**Table of distance to the site's neighbours and change in volume per atom for point defects in crystals that contain copper**

Calculated quantities: distance to the site's neighbours and change in volume per atom. Set: 15 point defects in crystals that contain copper. Method: PBE. Program: unnamed code.

| crystal | crystal structure | defect | mean distance to neighbours (Å) | change in volume (%) |
|---|---|---|---|---|
| InCoCuSb | Pmn2_1 | 25% As | 2.5204 | −2.4 |
| Zn2NiCu | Pmmm | 25% Co, −2.4% biaxial strain in the (010) plane | 2.5886 | −1.1 |
| BaZnCuAs2 | I-4m2 | 20% Ni | 2.3480 | −1.0 |
| InCuPI | I2_12_12_1 | Ni-doped, cell of 32 atoms | 2.1685 | −0.9 |
| Cu3Se2S | Cmcm | P-doped, cell of 36 atoms | 2.2604 | −0.7 |
| Cu4SiGeO8 | I-4 | 6.25% N | 1.7628 | −0.4 |
| AlCuSnO4 | Imma | 4.17% N | 1.8920 | −0.1 |
| Cu2Se | Cmcm | 6.25% As | 2.3502 | −0.1 |
| Cd2Co3Cu3N2 | P-4m2 | 8.33% Mn | 1.9122 | 0.1 |
| LaCuO2 | R-3m | P-doped, cell of 32 atoms | 2.1219 | 0.8 |
| GaInCu2O4 | P-3m1 | Zn-doped, cell of 32 atoms | 1.9114 | 1.3 |
| GaCuS2 | Cm | Cl-doped, −1% biaxial strain in the (10-10) plane, cell of 32 atoms | 2.4834 | 1.3 |
| CoNiCu2 | Cm | 16.7% Pt | 2.5836 | 2.1 |
| CoCuSi4 | R-3m | Ag-doped, cell of 24 atoms | 2.5589 | 3.2 |
| La2CuO4 | Cmce | Ag-doped, cell of 28 atoms | 2.1686 | 6.4 |

Of all entries, Ag-doped La2CuO4 has the largest change in volume per atom, 6.4 %, and InCoCuSb with 25% As the smallest, −2.4 %. No clear relation between distance to the site's neighbours and change in volume per atom is seen in this table.